### Crystals that contain strontium: calculated formation energy and density

For 14 crystals that contain strontium, the table gives the formation energy and density. These values come from calculations with PBEsol, carried out in the unnamed plane-wave code. The mean atomic mass is not a calculated result. It follows directly from the formula.

| crystal | structure | formation energy (eV/atom) | density (g/cm³) | mean atomic mass (u) |
|---|---|---|---|---|
| SrCl2 | Pnnm | -2.52 | 2.698 | 53 |
| Sr2VInS6 | Pmm2 | -1.18 | 3.710 | 53 |
| Sr2MgSb2 | Cmc2_1 | -0.94 | 4.456 | 89 |
| BaSrNi2S6 | P-3m1 | -0.96 | 4.470 | 53 |
| SrCaTi2O6 | P4/mmm | -3.22 | 4.590 | 32 |
| BaSrO4 | Cmmm | -1.95 | 5.358 | 48 |
| Sr2TiMoO6 | Fm-3m | -2.88 | 5.719 | 42 |
| SrTiGa2O6 | P4/mmm | -1.97 | 5.731 | 37 |
| SrZnRuO4 | I4mm | -1.44 | 6.066 | 45 |
| BaSr2Fe3O9 | P-3m1 | -2.07 | 6.199 | 42 |
| SrCd2O3 | Cmmm | -1.45 | 6.271 | 60 |
| Sr3ZrHfRuO9 | P3m1 | -2.87 | 6.520 | 52 |
| SrCuPbO3 | C2/c | -1.52 | 7.768 | 68 |
| BaSrRh4Ge4 | C2/m | -0.78 | 7.938 | 93 |

- Of all the crystals listed, BaSrRh4Ge4 has the highest formation energy (-0.78 eV/atom) and SrCaTi2O6 the lowest (-3.22 eV/atom).
- As a rule, though not a strict one, the crystals with a higher mean atomic mass are also those with a higher formation energy.
- The tendency does not always hold. For SrCl2 the mean atomic mass is 53 u, for SrZnRuO4 it is 45 u. The formation energy of SrCl2 is -2.52 eV/atom, which is lower than the -1.44 eV/atom of SrZnRuO4.
- A second exception concerns Sr3ZrHfRuO9 and SrTiGa2O6. Sr3ZrHfRuO9 has the higher mean atomic mass, 52 u against 37 u, yet its formation energy is lower than that of SrTiGa2O6, -2.87 eV/atom against -1.97 eV/atom.
- The mean formation energy is -2.69 eV/atom for the 3 crystals that contain titanium and -1.61 eV/atom for all the others.